# Computed elastic constant C11, minimum optical phonon frequency and elastic constant C12, crystals of three elements

Calculated values of elastic constant C11, minimum optical phonon frequency and elastic constant C12 follow for 11 crystals of three elements. Method: PBE. Program: CP2K 2026.2.

| crystal | C11 (GPa) | min. optical phonon at Γ (cm⁻¹) | C12 (GPa) |
|---|---|---|---|
| SrHgTe2 (R-3m) | 41.3 | 35.94 | 44.06 |
| HfPtSi (half-Heusler) | 236.9 | 179.83 | 130.64 |
| HfMoN2 (P-6m2) | 511.8 | 147.97 | 169.20 |
| In2ICl (P4/mmm) | 24.0 | −55.51 | 16.42 |
| ZnCd2S3 (P3m1) | 87.3 | 40.25 | 41.83 |
| SiSn2Pb (P3m1) | 66.1 | 23.17 | 26.85 |
| GaAuSi (half-Heusler) | 81.0 | 82.34 | 77.56 |
| SiCO4 (F-43m) | 227.8 | −218.04 | 146.81 |
| BaSnO3 (cubic perovskite) | 225.9 | 116.46 | 64.12 |
| CoPtSi (half-Heusler) | 343.4 | 222.18 | 127.76 |
| GaCuSi (half-Heusler) | 96.3 | 99.71 | 77.82 |

At the top of the range in minimum optical phonon frequency stands CoPtSi, with 222.18 cm⁻¹. At the bottom stands SiCO4, with −218.04 cm⁻¹. Crystals with a higher minimum optical phonon frequency mostly have a higher elastic constant C11 as well. GaAuSi and SiCO4 are an exception. The minimum optical phonon frequency of GaAuSi, 82.34 cm⁻¹, exceeds that of SiCO4, −218.04 cm⁻¹, yet the elastic constant C11 of GaAuSi is lower: 81.0 GPa against 227.8 GPa.

Imaginary frequencies are given as negative numbers in the table. One such value is enough to show the structure is unstable in this form.